Each of the 12 crystals that contain phosphorus in the table has been treated with PET-MAD-S 1.6+D3(BJ) in UPET 0.3.1, and the volume per atom and Debye temperature given there are the results of these calculations.

| crystal | volume per atom (Å³) | elastic Debye temperature (K) |
|---|---|---|
| Al5InP6 (C222) | 21.01 | 468.8 |
| K4AgAuP2 (C2/m) | 26.89 | 202.2 |
| Mg3SbP (P3m1) | 22.15 | 253.2 |
| GaRu2P (P2_1) | 13.60 | 403.6 |
| RuP2 (Pnnm) | 14.34 | 610.9 |
| B7Sb4P3 (R3m) | 15.05 | 598.5 |
| Al2B3As2P3 (Cm) | 15.34 | 628.4 |
| Al5As3P2 (Imm2) | 21.62 | 433.9 |
| Al3AsP2 (Cm) | 21.04 | 478.8 |
| AlGa3In2AsP5 (P1) | 22.06 | 361.2 |
| Cu2AgPSe4 (I-42m) | 21.34 | 224.1 |
| RuAsP (Pmn2_1) | 15.48 | 538.5 |

The volume per atom ranges from 13.60 Å³ for GaRu2P to 26.89 Å³ for K4AgAuP2. A larger volume per atom generally goes along with a lower Debye temperature in this table.

The tendency is not without exceptions. Thus RuAsP has a larger volume per atom than GaRu2P (15.48 Å³ against 13.60 Å³), yet its Debye temperature is higher: 538.5 K compared with 403.6 K. Taken together, the 3 crystals that contain ruthenium reach a mean volume per atom of 14.47 Å³. For the remaining crystals the mean is 20.72 Å³. Despite an almost equal volume per atom, 21.62 Å³ for Al5As3P2 and 21.34 Å³ for Cu2AgPSe4, the two crystals show a distinctly different Debye temperature: 433.9 K and 224.1 K, respectively.